We calculated the Fermi velocity and lattice parameter a of 8 crystals of the CsCl type with PBE, using VASP 6.6.1. The results are listed below.

| crystal | mean Fermi velocity (×10⁵ m/s) | a (Å) |
|---|---|---|
| CeMg | 0.908 | 3.847 |
| ZrRh | 5.404 | 3.296 |
| GdZn | 3.271 | 3.607 |
| ZrCo | 3.943 | 3.194 |
| ZrIr | 5.882 | 3.305 |
| EuMg | 2.315 | 3.999 |
| MgMo | 3.672 | 3.242 |
| TiOs | 7.416 | 3.093 |

The Fermi velocity ranges from 0.908 ×10⁵ m/s for CeMg to 7.416 ×10⁵ m/s for TiOs. Compared pair by pair, the crystal whose lattice parameter a is larger usually has the lower Fermi velocity. ZrIr and ZrCo go against this tendency. ZrIr has the larger lattice parameter a (3.305 Å against 3.194 Å), yet its Fermi velocity is higher: 5.882 ×10⁵ m/s against 3.943 ×10⁵ m/s. Averaged over the 3 crystals that contain magnesium, the Fermi velocity is 2.298 ×10⁵ m/s. For the rest it is 5.183 ×10⁵ m/s. In the series ZrCo 3.943 ×10⁵ m/s, ZrRh 5.404 ×10⁵ m/s, ZrIr 5.882 ×10⁵ m/s, one element moves down its group and the Fermi velocity rises at each step.